### Sheets that contain gallium and their interlayer binding energy, layer spacing and mean nearest-neighbour distance

Below are interlayer binding energy, layer spacing and mean nearest-neighbour distance of 8 sheets that contain gallium, calculated with MACE-MPA-0+D3(BJ) using MACE.

| crystal | form | binding energy of the two layers (J/m²) | layer spacing (Å) | mean nearest-neighbour distance (Å) |
|---|---|---|---|---|
| GaInTeSe | parallel, Se over Te | 0.21 | 9.0376 | 2.6396 |
| GaInSe2 | turned 180°, Se over Se | 0.16 | 9.2243 | 2.5826 |
| GaTe | turned 180°, Te over Ga | 0.28 | 8.2055 | 2.5570 |
| GaInSeS | turned 180°, Se over S | 0.19 | 8.6368 | 2.5246 |
| Ga2TeSe | turned 180°, Te over a hollow | 0.35 | 7.9626 | 2.5067 |
| GaSe | turned 180°, Se over Se | 0.17 | 9.0012 | 2.4612 |
| GaInS2 | turned 180°, S over In | 0.34 | 8.0523 | 2.4518 |
| Ga2SeS | parallel, S over Ga | 0.28 | 7.9743 | 2.4090 |

As a rule, the entries with a larger layer spacing are those with a lower interlayer binding energy. The trend does not hold for GaInTeSe and GaInSeS. Although the layer spacing of GaInTeSe is larger (9.0376 Å versus 8.6368 Å), its interlayer binding energy is higher (0.21 J/m² versus 0.19 J/m²). The highest interlayer binding energy in the table belongs to Ga2TeSe, at 0.35 J/m², and the lowest to GaInSe2, at 0.16 J/m².